## Calculated Debye temperature, elastic constant C44, Poisson's ratio and longitudinal speed of sound of crystals that contain aluminium

In the table I have put together the Debye temperature, elastic constant C44, Poisson's ratio and longitudinal speed of sound of 14 crystals that contain aluminium. I calculated every value myself in UPET 0.3.1 at the PET-MAD-S 1.6 level.

```
crystal               elastic Debye temperature (K)  C44 (GPa)  Poisson's ratio  longitudinal speed of sound (km/s)
AlGaIn4Sb6 (P3m1)                            211.43      17.82             0.29                                 3.7
KAlF4 (I-4m2)                                278.81       8.93             0.32                                 4.0
BaAl4Si3 (P4/mmm)                            305.25      19.86             0.32                                 4.9
Al2SbAs (P4/mmm)                             316.81      23.45             0.30                                 4.9
Al4Sb2AsP (P-42m)                            340.91      45.07             0.26                                 5.3
Al2In3P5 (R3m)                               349.64      31.88             0.28                                 5.5
Ti3Nb2Al3 (P6_3/mcm)                         432.85      45.30             0.29                                 6.2
ZnAl4Pd (R-3m)                               434.57      51.44             0.27                                 6.0
AlPO4 (I-4)                                  441.35      20.13             0.17                                 5.3
Al3In3PN5 (P3m1)                             459.75      44.47             0.32                                 6.6
TiAl2Cu (P-6m2)                              473.56      82.74             0.26                                 6.2
ScAlN2 (P-4m2)                               650.87      87.29             0.32                                 8.8
TiAl3 (I4/mmm)                               660.93     100.23             0.16                                 7.9
Al2GaN3 (P3m1)                               794.91     106.96             0.24                                 9.1
```

In general I found that a higher longitudinal speed of sound goes together with a higher elastic constant C44, but not in every case. For Al3In3PN5 and ZnAl4Pd, the relation is reversed. The longitudinal speed of sound of Al3In3PN5 is higher (6.6 km/s against 6.0 km/s), but its elastic constant C44 is lower (44.47 GPa against 51.44 GPa). At the top of the range for elastic constant C44 is Al2GaN3 with 106.96 GPa, and at the bottom is KAlF4 with 8.93 GPa. Averaged over the 3 crystals that contain nitrogen, the elastic constant C44 is 79.57 GPa. For the remaining crystals the average is 40.62 GPa.